# Net spin moment per atom and density for crystals that contain tellurium

The table lists 6 crystals that contain tellurium with their net spin moment per atom and density. All values were calculated with PBEsol in VASP.

| crystal | net moment per atom (μB) | density (g/cm³) |
|---|---|---|
| MnCdTe2 (Pmn2_1) | 1.3 | 5.4 |
| MnPtTe2 (Pmma) | 0.8 | 10.2 |
| FeCuTeSe (R3m) | 0.7 | 7.7 |
| CoCu2GeTe4 (I-42m) | 0.2 | 6.3 |
| ZnCrTe2 (Pmmm) | 0.0 | 7.0 |
| Mn2TeSe (R-3m) | 0.0 | 6.4 |

The net spin moment per atom varies without a clear pattern when the crystals are compared by density. The density ranges from 5.4 g/cm³ for MnCdTe2 to 10.2 g/cm³ for MnPtTe2.